Each row is one of 8 point defects in crystals that contain arsenic. The columns give the distance to the site's neighbours and change in volume per atom. These are calculated values (GFN1-xTB, tblite).

```json
[
  {"crystal": "GaAlAs2", "crystal structure": "Cm", "defect": "Pb-doped, cell of 24 atoms", "mean distance to neighbours (Å)": 2.797, "change in volume (%)": 2.801},
  {"crystal": "AlGa2As2P", "crystal structure": "Imm2", "defect": "25% Pb, −1% biaxial strain in the (010) plane", "mean distance to neighbours (Å)": 2.762, "change in volume (%)": 4.412},
  {"crystal": "AlGaAsP", "crystal structure": "R3m", "defect": "Cd-doped, cell of 28 atoms", "mean distance to neighbours (Å)": 2.671, "change in volume (%)": 1.624},
  {"crystal": "Ga3InAs4", "crystal structure": "Amm2", "defect": "Sn-doped, cell of 32 atoms", "mean distance to neighbours (Å)": 2.667, "change in volume (%)": -0.156},
  {"crystal": "Ga2In3As4P", "crystal structure": "R3m", "defect": "Hg-doped, cell of 30 atoms", "mean distance to neighbours (Å)": 2.596, "change in volume (%)": 0.058},
  {"crystal": "Ga5In2As2P5", "crystal structure": "R3m", "defect": "16.7% Se", "mean distance to neighbours (Å)": 2.550, "change in volume (%)": 1.393},
  {"crystal": "Al2AsP", "crystal structure": "R3m", "defect": "Zn-doped, −1.2% biaxial strain in the (0001) plane, cell of 28 atoms", "mean distance to neighbours (Å)": 2.525, "change in volume (%)": 0.867},
  {"crystal": "AlGa3As2P2", "crystal structure": "Pm", "defect": "16.7% Si, +1.6% biaxial strain in the (001) plane", "mean distance to neighbours (Å)": 2.305, "change in volume (%)": -0.134}
]
```

Of all crystals in the table, Pb-doped GaAlAs2 has the largest distance to the site's neighbours (2.797 Å). AlGa3As2P2 with 16.7% Si has the smallest distance to the site's neighbours (2.305 Å). Crystals with a larger distance to the site's neighbours tend to have a larger change in volume per atom as well. The trend is not strict. For Sn-doped Ga3InAs4 the distance to the site's neighbours is 2.667 Å, for Zn-doped Al2AsP it is 2.525 Å. So Sn-doped Ga3InAs4 has the larger distance to the site's neighbours. But the change in volume per atom of Sn-doped Ga3InAs4 (−0.156 %) is smaller than that of Zn-doped Al2AsP (0.867 %).